Crystals that contain aluminium and their elastic constant C11, shear modulus and minimum optical phonon frequency

Below you will find 6 crystals that contain aluminium. Their elastic constant C11, shear modulus and minimum optical phonon frequency were computed with SG4 in VASP 6.6.1.

```
crystal              C11 (GPa)  shear modulus (GPa)  min. optical phonon at Γ (cm⁻¹)
Al4GaAs3N2 (I-4m2)      182.16                   49                               59
Sc2AlGa (P4/mmm)        169.78                   39                               37
Al4GaAs3P2 (I-4m2)      142.56                   42                               70
Al4GaSb2As3 (I-4m2)     118.01                   34                               43
AlTlAsP (R3m)           113.14                   31                               46
AlAgTe2 (P-4m2)          75.97                   15                               36
```

If you compare pairs of crystals, the one with the higher shear modulus mostly also has the higher minimum optical phonon frequency. Compare Sc2AlGa with AlTlAsP: Sc2AlGa has a higher shear modulus (39 GPa versus 31 GPa), and still its minimum optical phonon frequency of 37 cm⁻¹ is lower than the 46 cm⁻¹ of AlTlAsP. A calculated crystal is not always one that can be made. Some of the crystals here exist only on paper, and calculations like these cannot settle the question.